Listed here are 9 silicon vacancies, each with its maximum shift of a host atom and defect formation energy as calculated in VASP 6.6.1 at the PBE level.

| crystal | crystal structure | defect | max. shift of a host atom (Å) | defect formation energy (eV) |
|---|---|---|---|---|
| Si4SnC5 | P3m1 | Si vacancy (site 4 of 4), cell of 29 atoms | 0.293 | 7.272 |
| Cr2MoSi6 | C222 | Si vacancy (next to 2 Cr, 3 Mo and 5 Si), cell of 35 atoms | 0.191 | 1.544 |
| CoIrSi2 | P2_1 | Si vacancy (next to 3 Co, 4 Ir and 6 Si), cell of 31 atoms | 0.236 | 1.569 |
| Si4GeSn2C5 | P3m1 | Si vacancy (site 1 of 4), cell of 35 atoms | 0.387 | -1.214 |
| Si3Ge5Sn2 | R3m | Si vacancy (site 1 of 3), cell of 29 atoms | 2.001 | 0.665 |
| Si2GeN4 | P2_1/m | Si vacancy (site 2 of 2), cell of 27 atoms | 0.158 | 11.184 |
| Zr2HfTiSi8 | Cm | Si vacancy (site 2 of 6), cell of 23 atoms | 0.298 | 1.086 |
| TiMoSi2 | Pmn2_1 | Si vacancy (next to 3 Mo, 2 Si and 4 Ti), cell of 31 atoms | 0.206 | 2.128 |
| Co3NiSi8 | Pmmm | Si vacancy (next to 3 Co, 1 Ni and 6 Si), cell of 23 atoms | 0.135 | 2.066 |

There is a general tendency for the defect formation energy to be lower in crystals whose maximum shift of a host atom is larger, with some exceptions. The Si vacancy in Si4SnC5 and the Si vacancy in Cr2MoSi6 break the pattern: the Si vacancy in Si4SnC5 has the larger maximum shift of a host atom of the two (0.293 Å versus 0.191 Å), and still its defect formation energy (7.272 eV) is higher than that of the Si vacancy in Cr2MoSi6 (1.544 eV). The Si vacancy in Si4SnC5 and the Si vacancy in Zr2HfTiSi8 match closely in maximum shift of a host atom (0.293 Å versus 0.298 Å) but are well apart in defect formation energy, where the Si vacancy in Si4SnC5 has 7.272 eV and the Si vacancy in Zr2HfTiSi8 has 1.086 eV. We consider only neutral defects, with energies taken for atoms exchanged with the pure elements.